What follows are the calculated band gap and effective hole mass of 8 crystals of space group Cmcm. The method was r2SCAN, and the program was GPAW 26.7.0.

```
crystal,band gap (eV),hole mass (mₑ)
SrTlI3,3.80,3.5
CsCu2Br3,1.88,2.1
CsCu2I3,2.62,1.6
ZrAl2O5,5.31,1.2
CsAgO,1.64,0.7
TlBr,2.49,0.5
InBr,1.18,0.3
SnS,0.44,0.1
```

The effective hole mass and the band gap mostly move together. A larger effective hole mass usually comes with a larger band gap. CsCu2Br3 and ZrAl2O5 go against this tendency. CsCu2Br3 has the larger effective hole mass, 2.1 mₑ against 1.2 mₑ. Yet its band gap is smaller, 1.88 eV against 5.31 eV. The band gap is largest for ZrAl2O5 (5.31 eV) and smallest for SnS (0.44 eV).